Listed below are the band gap on the k-point mesh and net spin moment per atom of 9 crystals of four elements, as calculated with r2SCAN using VASP 6.6.1. The structures used here were obtained from a previous relaxation with PBE+U. Gaps under 0.1 eV are given as zero. Unlike the other columns, the mean atomic mass is not obtained from the calculations but from the formula of each crystal.

| crystal | mean atomic mass (u) | gap on the k-point mesh (eV) | net moment per atom (μB) |
|---|---|---|---|
| RbMnMo2O8 (C2/m) | 38.36 | 0.97 | 0.000 |
| LiMn2AgF6 (P2_1/m) | 33.87 | 1.99 | 0.000 |
| SrNiGe2O6 (C2/c) | 38.76 | 2.59 | 0.000 |
| Ca3Ti2VO9 (Cmcm) | 27.39 | 0.33 | 0.066 |
| Ni2Cu3AgF12 (Cmmm) | 35.77 | 0.00 | 0.162 |
| LiHf2FeF11 (C2/m) | 41.92 | 1.21 | 0.267 |
| Li4TaFe3O8 (P2) | 31.51 | 0.00 | 0.312 |
| Ba2SrCr3O9 (P1) | 44.15 | 0.20 | 0.400 |
| Cd2FeGeO5 (P4/nmm) | 48.14 | 0.00 | 0.462 |

Where the net spin moment per atom is larger, the band gap on the k-point mesh is mostly smaller. One deviation from the trend is found when LiHf2FeF11 is compared with Ca3Ti2VO9: with a larger net spin moment per atom (0.267 μB against 0.066 μB), LiHf2FeF11 nevertheless has a band gap on the k-point mesh that is larger (1.21 eV against 0.33 eV).

Whether every one of these crystals can be synthesised cannot be determined from such calculations, and some are known only as hypothetical structures.